The values below are calculated, not measured. They give the density and volume per atom of 16 crystals of space group C2/m, from r2SCAN runs in the unnamed plane-wave code. Unlike the other columns, the mean atomic mass follows directly from the formula.

| crystal | density (g/cm³) | mean atomic mass (u) | volume per atom (Å³) |
|---|---|---|---|
| MgAl5 | 2.612 | 26.54 | 16.9 |
| Nb2S5 | 2.734 | 49.44 | 30.0 |
| Sc2Si2O7 | 3.386 | 23.46 | 11.5 |
| VO2 | 4.079 | 27.65 | 11.3 |
| AlGaO3 | 4.799 | 28.94 | 10.0 |
| NaNiO2 | 4.828 | 28.42 | 9.8 |
| LaScO3 | 5.292 | 46.37 | 14.6 |
| HfTi3O8 | 5.702 | 37.51 | 10.9 |
| La2SeNF | 5.852 | 77.96 | 22.1 |
| Ti5SnAs6 | 6.051 | 67.30 | 18.5 |
| GeSn2Te2Se2 | 6.053 | 103.31 | 28.3 |
| Ca2HfSnO6 | 6.192 | 47.34 | 12.7 |
| HfTi5N6 | 7.016 | 41.82 | 9.9 |
| NiCuAg2Sn4 | 8.310 | 101.60 | 20.3 |
| InAuSn | 9.961 | 143.50 | 23.9 |
| Al2PtRh | 10.175 | 87.99 | 14.4 |

The volume per atom is largest for Nb2S5 (30.0 Å³) and smallest for NaNiO2 (9.8 Å³). The volume per atom and the mean atomic mass tend to rise together. A larger volume per atom usually comes with a higher mean atomic mass. Compare MgAl5 and HfTi5N6: volume per atom 16.9 Å³ and 9.9 Å³, mean atomic mass 26.54 u and 41.82 u. Here the crystal with the larger volume per atom has the lower mean atomic mass, against the trend. Group the crystals that contain oxygen. There are 7 of them, with a mean volume per atom of 11.5 Å³. The others average 20.5 Å³.